The values of minimum direct gaps in the table come from PBEsol calculations in ABINIT 10.8.3 on 12 crystals of two elements. The structures come from a prior relaxation with PBE. We derive the mean atomic mass from the formula, not from the calculations.

| crystal | minimum direct gap (eV) | mean atomic mass (u) |
|---|---|---|
| SnO2 (Pbcn) | 0.878 | 50 |
| GeO2 (P6_322) | 3.169 | 35 |
| LaBr3 (P6_3/m) | 3.098 | 95 |
| Al2O3 (C2/m) | 4.596 | 20 |
| PbTe (zinc blende) | 1.151 | 167 |
| SiO2 (C222_1) | 5.519 | 20 |
| CO2 (P6_322) | 5.728 | 15 |
| RuSi (P2_13) | 0.315 | 65 |
| OsSi (P2_13) | 0.536 | 109 |
| SnO2 (Pa-3) | 0.564 | 50 |
| Si3N4 (I-43d) | 4.082 | 20 |
| SiO2 (P6_322) | 5.528 | 20 |

Of all entries, CO2 has the largest minimum direct gap, at 5.728 eV, and RuSi has the smallest, at 0.315 eV. Crystals with a higher mean atomic mass mostly have a smaller minimum direct gap. PbTe and RuSi run against this tendency: PbTe has the higher mean atomic mass of the two (167 u against 65 u), yet its minimum direct gap, 1.151 eV, is larger than that of RuSi, 0.315 eV.